**Density of states near the Fermi level, distance to the site's neighbours and change in volume per atom of point defects in crystals that contain copper**

Here we compare 11 point defects in crystals that contain copper by their density of states near the Fermi level, distance to the site's neighbours and change in volume per atom. All values come from calculations with r2SCAN+rVV10 in the unnamed plane-wave code.

| crystal | crystal structure | defect | DOS within 0.4 eV of the Fermi level (states/eV per atom) | mean distance to neighbours (Å) | change in volume (%) |
|---|---|---|---|---|---|
| CuPt7 | Fm-3m | Au-doped, cell of 32 atoms | 1.076 | 2.771 | 0.5 |
| Ti2Cu | I4/mmm | 20% Ni | 0.656 | 2.736 | -1.0 |
| Ni4CuAuSn2 | R-3m | 6.25% Co | 0.555 | 2.789 | -0.1 |
| NiCuPdSn | Pmmm | 25% Ag | 0.432 | 2.737 | 1.3 |
| LiNiCu2 | P4/mmm | Ga-doped, cell of 32 atoms | 0.403 | 2.508 | 0.6 |
| MgCu2O3 | Pmmn | 8.33% F | 0.380 | 2.145 | 1.9 |
| Cu | fcc | 3.7% V | 0.363 | 2.548 | 1.4 |
| CuRh2Si | Heusler | Zn-doped, cell of 32 atoms | 0.349 | 2.518 | 0.3 |
| CuAu | P4/mmm | Co-doped, cell of 32 atoms | 0.302 | 2.734 | 0.1 |
| Cu3Au | Cu3Au type | Zn-doped, cell of 32 atoms | 0.289 | 2.647 | 0.4 |
| SrCuO2 | P4/mmm | F-doped, cell of 32 atoms | 0.164 | 2.070 | 0.8 |

Crystals with a larger distance to the site's neighbours mostly have a higher density of states near the Fermi level as well. The tendency does not hold for Co-doped CuAu and Ga-doped LiNiCu2. Although Co-doped CuAu has a larger distance to the site's neighbours (2.734 Å against 2.508 Å), its density of states near the Fermi level is lower than that of Ga-doped LiNiCu2 (0.302 states/eV per atom against 0.403 states/eV per atom). The comparison of Zn-doped Cu3Au with MgCu2O3 with 8.33% F shows the same kind of departure. With 2.647 Å against 2.145 Å, Zn-doped Cu3Au has the larger distance to the site's neighbours, but its density of states near the Fermi level of 0.289 states/eV per atom is lower than that of MgCu2O3 with 8.33% F, which is 0.380 states/eV per atom. Of all entries, Ni4CuAuSn2 with 6.25% Co has the largest distance to the site's neighbours, at 2.789 Å, and F-doped SrCuO2 the smallest distance to the site's neighbours, at 2.070 Å.